**Calculated outward shift of the neighbours, defect formation energy and maximum gap near the Fermi level of silicon vacancies**

Calculated values of outward shift of the neighbours, defect formation energy and maximum gap near the Fermi level for 13 silicon vacancies follow. Method: PBEsol. Program: VASP 6.6.1.

| crystal | crystal structure | defect | mean outward shift of neighbours (Å) | defect formation energy (eV) | max. gap near the Fermi level (eV) |
|---|---|---|---|---|---|
| Y2Si2O7 | C2/m | Si vacancy, cell of 32 atoms | -0.261 | 14.323 | 2.351 |
| Si3GeO8 | P-4 | Si vacancy (site 1 of 2), cell of 23 atoms | -0.190 | 15.607 | 2.736 |
| Na2Si2Se5 | Cmcm | Si vacancy (site 1 of 2), cell of 35 atoms | -0.067 | 2.943 | 1.162 |
| Si5CN8 | I-4 | Si vacancy (site 2 of 2), cell of 55 atoms | 0.002 | 10.398 | 1.511 |
| Si3Ge3N8 | C2 | Si vacancy (site 1 of 2), cell of 27 atoms | 0.076 | 10.789 | 2.168 |
| SnSiO4 | P-42_1m | Si vacancy, cell of 23 atoms | 0.134 | 13.899 | 2.102 |
| Al2SiO5 | P-1 | Si vacancy (site 1 of 2), cell of 31 atoms | 0.162 | 15.206 | 4.425 |
| YTaSi2O8 | I-4 | Si vacancy (site 1 of 2), cell of 23 atoms | 0.260 | 13.841 | 2.809 |
| SiC | P3m1 | Si vacancy (site 3 of 5), cell of 39 atoms | 0.263 | 6.663 | 0.399 |
| Si4SnC5 | R3m | Si vacancy (site 4 of 4), cell of 39 atoms | 0.274 | 7.005 | 0.647 |
| Ge2SiN4 | Imma | Si vacancy, cell of 27 atoms | 0.409 | 8.920 | 1.847 |
| Si3Ge2SnN8 | Pm | Si vacancy (site 1 of 3), cell of 27 atoms | 0.412 | 10.002 | 1.268 |
| Zr3Si3N8 | R3 | Si vacancy, cell of 27 atoms | 0.435 | 6.681 | 1.020 |

Defect formation energy and maximum gap near the Fermi level tend to rise together: a higher defect formation energy mostly means a larger maximum gap near the Fermi level. The Si vacancy in Y2Si2O7 is an exception: its defect formation energy is higher than that of the Si vacancy in YTaSi2O8 (14.323 eV against 13.841 eV), yet its maximum gap near the Fermi level is smaller (2.351 eV against 2.809 eV). The same reversal holds for the Si vacancy in Si4SnC5 relative to the Si vacancy in Na2Si2Se5: a higher defect formation energy (7.005 eV against 2.943 eV) together with a smaller maximum gap near the Fermi level (0.647 eV against 1.162 eV). The defect formation energy ranges from 2.943 eV for the Si vacancy in Na2Si2Se5 to 15.607 eV for the Si vacancy in Si3GeO8. All defects are neutral. Their energies are for atoms exchanged with the pure elements.